Using PBE as implemented in GPAW, we computed the maximum gap near the Fermi level and maximum atomic spin moment of 8 nitrogen vacancies in crystals that contain nitrogen. The table below summarizes these values.

<table>
<tr><th>crystal</th><th>crystal structure</th><th>defect</th><th>max. gap near the Fermi level (eV)</th><th>max. spin moment of an atom (μB)</th></tr>
<tr><td>Si5GeN8</td><td>Pm</td><td>N vacancy (site 2 of 8), cell of 27 atoms</td><td>1.403</td><td>0.2</td></tr>
<tr><td>Si3N4</td><td>P31c</td><td>N vacancy (site 1 of 4), cell of 27 atoms</td><td>1.493</td><td>0.2</td></tr>
<tr><td>Si2N2O</td><td>Cmc2_1</td><td>N vacancy, cell of 29 atoms</td><td>1.762</td><td>0.2</td></tr>
<tr><td>SiGe5N8</td><td>I-4</td><td>N vacancy (next to 3 Ge), cell of 27 atoms</td><td>0.600</td><td>0.1</td></tr>
<tr><td>MgSiN2</td><td>Pna2_1</td><td>N vacancy (site 1 of 2), cell of 31 atoms</td><td>1.768</td><td>0.1</td></tr>
<tr><td>AlN</td><td>wurtzite</td><td>N vacancy, −1.5% biaxial strain in the (0001) plane, cell of 35 atoms</td><td>2.675</td><td>0.1</td></tr>
<tr><td>ScAl2In3N6</td><td>P3m1</td><td>N vacancy (next to 1 In and 3 Sc), cell of 35 atoms</td><td>0.669</td><td>0.1</td></tr>
<tr><td>InAlN2</td><td>P3m1</td><td>N vacancy (site 4 of 6), cell of 35 atoms</td><td>0.861</td><td>0.1</td></tr>
</table>

Among these crystals, the N vacancy in AlN has the largest maximum gap near the Fermi level at 2.675 eV, while the N vacancy in SiGe5N8 has the smallest at 0.600 eV. The maximum atomic spin moment does not follow the maximum gap near the Fermi level in any evident way across this set. With an almost equal maximum gap near the Fermi level, 1.762 eV for the N vacancy in Si2N2O and 1.768 eV for the N vacancy in MgSiN2, the two crystals still differ clearly in their maximum atomic spin moment: 0.2 μB against 0.1 μB.